# Band gap, mean nearest-neighbour distance and effective electron mass of crystals of space group R3m

The table covers 9 crystals of space group R3m. Their band gap, mean nearest-neighbour distance and effective electron mass were not measured but calculated, using r2SCAN+D3(BJ) as implemented in VASP.

```json
[
  {"crystal": "Ga2TeS", "band gap (eV)": 1.0, "mean nearest-neighbour distance (Å)": 2.4624, "electron mass (mₑ)": 0.2},
  {"crystal": "CdPbTe2", "band gap (eV)": 0.7, "mean nearest-neighbour distance (Å)": 2.8807, "electron mass (mₑ)": 0.3},
  {"crystal": "Mg2PI", "band gap (eV)": 1.6, "mean nearest-neighbour distance (Å)": 2.5299, "electron mass (mₑ)": 0.2},
  {"crystal": "ScSbTeSe2", "band gap (eV)": 0.9, "mean nearest-neighbour distance (Å)": 2.7997, "electron mass (mₑ)": 0.7},
  {"crystal": "Mg2PCl", "band gap (eV)": 0.6, "mean nearest-neighbour distance (Å)": 2.4446, "electron mass (mₑ)": 0.3},
  {"crystal": "HgSnSe2", "band gap (eV)": 0.4, "mean nearest-neighbour distance (Å)": 2.6757, "electron mass (mₑ)": 0.3},
  {"crystal": "Mg2PBr", "band gap (eV)": 0.8, "mean nearest-neighbour distance (Å)": 2.4758, "electron mass (mₑ)": 0.2},
  {"crystal": "Sc4SbAs3Te4Se8", "band gap (eV)": 0.5, "mean nearest-neighbour distance (Å)": 2.7227, "electron mass (mₑ)": 0.3},
  {"crystal": "ZnSnO3", "band gap (eV)": 0.4, "mean nearest-neighbour distance (Å)": 2.0279, "electron mass (mₑ)": 0.1}
]
```

- For the series Mg2PCl 0.6 eV, Mg2PBr 0.8 eV, Mg2PI 1.6 eV, where one element was replaced by the next heavier one in its group each time, the band gap rose throughout.
- In this set, the band gap did not follow the mean nearest-neighbour distance in any clear way.
- Of the crystals in the table, 3 contain phosphorus. Their mean band gap was 1.0 eV, against 0.7 eV for the others.